The table below lists the substitution energy and distance to the site's neighbours of 9 point defects in crystals that contain lead, all calculated with rev-vdW-DF2 in CP2K.

```
crystal,crystal structure,defect,substitution energy (eV),mean distance to neighbours (Å)
Pt3Pb,Cu3Au type,"Cd-doped, cell of 32 atoms",-1.12,2.8659
Pb2Bi2Te5,P-3m1,"In-doped, cell of 36 atoms",0.24,2.9414
GePb,zinc blende,"Sb-doped, cell of 32 atoms",-0.13,2.9886
PbS,rock salt,"Se-doped, cell of 32 atoms",0.27,3.0758
PbTe,rock salt,"Cd-doped, cell of 32 atoms",0.47,3.1627
Sn3PbTe4,Cmmm,"Sb-doped, cell of 32 atoms",0.96,3.1708
Pb3SeS2,I4/mmm,"Cl-doped, cell of 30 atoms",-0.30,3.1906
Pb3TeSeS,P3m1,"Bi-doped, cell of 24 atoms",1.74,3.2372
La4Pb3,I-43d,"Ga-doped, cell of 28 atoms",0.56,3.3630
```

The substitution energy is highest for Bi-doped Pb3TeSeS, at 1.74 eV, and lowest for Cd-doped Pt3Pb, at -1.12 eV. As a rule of thumb, a larger distance to the site's neighbours goes with a higher substitution energy in this table, with some exceptions. Cl-doped Pb3SeS2 and Se-doped PbS go against this. Although Cl-doped Pb3SeS2 has the larger distance to the site's neighbours of the two (3.1906 Å and 3.0758 Å), its substitution energy of -0.30 eV is lower than the 0.27 eV of Se-doped PbS. The distance to the site's neighbours hardly differs between Sb-doped Sn3PbTe4 (3.1708 Å) and Cl-doped Pb3SeS2 (3.1906 Å). Their substitution energies, however, are quite different, 0.96 eV against -0.30 eV.

We consider neutral defects only, with energies for atoms exchanged with the pure elements.